Comparing minimum direct gap, effective electron mass, refractive index and minimum optical phonon frequency across crystals that contain oxygen

This table covers 10 crystals that contain oxygen. For each one it gives the minimum direct gap, effective electron mass, refractive index and minimum optical phonon frequency. We calculated these with r2SCAN, using the unnamed code.

| crystal | structure | minimum direct gap (eV) | electron mass (mₑ) | long-wavelength refractive index | min. optical phonon at Γ (cm⁻¹) |
|---|---|---|---|---|---|
| Ca3Ta2O8 | R-3m | 4.80 | 0.5 | 1.845 | −86 |
| Cs2Ge2O3 | R-3m | 1.45 | 0.3 | 2.035 | −47 |
| NbGa2SbO8 | Cm | 3.44 | 0.4 | 1.998 | 104 |
| BaSnP2O8 | C2/m | 4.92 | 0.6 | 1.668 | 55 |
| Li3TaO4 | Pmn2_1 | 6.25 | 0.7 | 1.726 | 92 |
| HfSi3O8 | C222 | 5.66 | 1.9 | 1.845 | 116 |
| Mg2Zn3CdO6 | Cm | 1.62 | 0.2 | 1.969 | 61 |
| Ga2O3 | C2/m | 3.05 | 0.3 | 1.942 | 111 |
| ScInO3 | Cm | 3.16 | 0.3 | 2.070 | 68 |
| HfSn3O8 | C222 | 3.22 | 0.3 | 1.938 | 106 |

In most cases, a higher refractive index goes with a smaller minimum direct gap. There may be exceptions. NbGa2SbO8 does not fit the trend when compared with Ga2O3. It has the higher refractive index of the two (1.998 and 1.942). However, its minimum direct gap is larger (3.44 eV and 3.05 eV). In the table, the refractive index ranges from 1.668 for BaSnP2O8 to 2.070 for ScInO3. So ScInO3 has the highest refractive index and BaSnP2O8 the lowest refractive index. Some frequencies in the table are negative. These are imaginary frequencies. They show that the structure is not stable in this form.